Calculated net spin moments per atom of crystals of space group F-43m

The table lists the net spin moments per atom of 6 crystals of space group F-43m, calculated with WC in Quantum ESPRESSO. The crystal structures were relaxed beforehand with PBEsol. The mean atomic mass is not a calculated result but follows directly from the formula.

| crystal | mean atomic mass (u) | net moment per atom (μB) |
|---|---|---|
| MgTi4CoO8 | 28.8 | 0.000 |
| MgCr4CoO8 | 29.9 | 0.834 |
| MnGa4FeO8 | 37.0 | 0.648 |
| KLiMoCl6 | 39.4 | 0.222 |
| MgMn2Co | 48.3 | 1.773 |
| Mn2CdCo | 70.3 | 1.847 |

The mean atomic mass and the net spin moment per atom tend to go up and down together across the table. The tendency does not hold for MgCr4CoO8 and KLiMoCl6. Although MgCr4CoO8 has a larger net spin moment per atom (0.834 μB, against 0.222 μB for KLiMoCl6), its mean atomic mass of 29.9 u is lower than the 39.4 u of KLiMoCl6. The 3 crystals that contain manganese have a mean net spin moment per atom of 1.423 μB. For the remainder the mean is 0.352 μB.